Calculated density of states near the Fermi level and maximum atomic spin moment for point defects in crystals that contain cobalt

Below are 13 point defects in crystals that contain cobalt. Their density of states near the Fermi level and maximum atomic spin moment come from LDA calculations carried out in SIESTA. A relaxation with r2SCAN preceded these calculations and fixed the structures.

| crystal | crystal structure | defect | DOS within 0.4 eV of the Fermi level (states/eV per atom) | max. spin moment of an atom (μB) |
|---|---|---|---|---|
| MnFeCo3Ni3 | P4mm | 16.7% Pd | 1.4 | 2.72 |
| CoSi | CsCl type | Zn-doped, cell of 32 atoms | 0.8 | 0.21 |
| CoNi | R-3m | Co-on-Ni antisite, cell of 32 atoms | 1.3 | 1.59 |
| Al3CoCuIr | P4mm | Cu vacancy, cell of 23 atoms | 0.4 | 0.00 |
| CoPdO2 | R-3m | Co-on-Pd antisite, cell of 28 atoms | 0.6 | 1.57 |
| CoNiPt2Si2 | R3m | 25% Zn | 0.7 | 0.24 |
| Fe6CoNi2Pd | P4mm | 16.7% Ga | 1.0 | 2.75 |
| CaCo2As2 | I4/mmm | Co vacancy, cell of 24 atoms | 0.8 | 0.59 |
| AlFeCo2 | Heusler | Ir-doped, cell of 32 atoms | 0.6 | 2.68 |
| BaCo2Ge2 | I4/mmm | 25% Zn | 0.8 | 0.31 |
| CoNiB | Ima2 | 25% Mn | 0.9 | 2.54 |
| FeCo | CsCl type | Fe-on-Co antisite, cell of 32 atoms | 1.0 | 2.76 |
| Al4CoNi3 | Pmmm | 16.7% Ag | 0.5 | 0.00 |

Of the crystals listed, 4 contain iron. Their mean maximum atomic spin moment is 2.73 μB, compared with 0.78 μB for the others. Crystals with a higher density of states near the Fermi level mostly have a larger maximum atomic spin moment as well. For Zn-doped CoSi and the Co-on-Pd antisite in CoPdO2, the density of states near the Fermi level is 0.8 states/eV per atom and 0.6 states/eV per atom, and the maximum atomic spin moment is 0.21 μB and 1.57 μB. Here the crystal with the higher density of states near the Fermi level has the smaller maximum atomic spin moment, against the tendency.